The table lists the mean nearest-neighbour distance, ionisation energy and band gap of 10 films that contain fluorine. All values were calculated with WC in SIESTA.

```
crystal,crystal structure,film,mean nearest-neighbour distance (Å),ionisation energy (eV),band gap (eV)
LaOF(11-20),R-3m,6.0 Å,2.392,4.359,3.978
CaHgI2F2(11-20),R-3m,5.9 Å,2.457,5.723,2.003
SrF2(311),fluorite,10.6 Å,2.363,6.496,5.806
Zn3Hg3Cl2F10(100),–,"10 Å, Cl at the surface",2.105,6.527,0.620
Na2LiF3(10-10),P-3m1,5.5 Å,2.035,7.166,5.890
CsBiBrF5(11-20),–,"8 Å, Br at the surface",2.253,7.378,1.323
CsBiClF5(11-20),–,"8 Å, Cl at the surface",2.230,8.104,1.755
LuF3(11-20),P-3m1,7.7 Å,2.138,8.344,6.612
ZnF2(110),rutile,13.3 Å,1.996,8.427,3.408
CsBiF6(11-20),–,"8 Å, F at the surface",2.173,9.300,2.602
```

The largest band gap belongs to LuF3(11-20). The smallest band gap belongs to Zn3Hg3Cl2F10(100). Knowing the mean nearest-neighbour distance of a crystal here says little about its band gap. The mean band gap is 1.893 eV for the 3 crystals that contain caesium. It is 4.045 eV for all other crystals.